## Calculated densities of states near the Fermi level of crystals of space group P6_3/mmc

Calculated densities of states near the Fermi level are tabulated for 10 crystals of space group P6_3/mmc. Calculations were done with SCAN in GPAW 26.7.0. Relaxation of the structures was done earlier, with r2SCAN, a different method. The mean atomic mass column is fixed by composition and is not a result of the calculations.

\begin{tabular}{lrr}
\hline
crystal & DOS within 0.2 eV of the Fermi level (states/eV per atom) & mean atomic mass (u) \\
\hline
TiSb & 1.4 & 84.81 \\
V2SnC & 0.7 & 58.15 \\
V2GaC & 0.6 & 45.90 \\
NaAuAs & 0.5 & 98.29 \\
Ga2Re & 0.3 & 108.55 \\
TiGe & 0.3 & 60.25 \\
Hf3C2 & 0.2 & 111.90 \\
Zr3C2 & 0.2 & 59.54 \\
InBC & 0.2 & 45.88 \\
ReB2 & 0.2 & 69.28 \\
\hline
\end{tabular}

No consistent trend links the mean atomic mass to the density of states near the Fermi level across these crystals.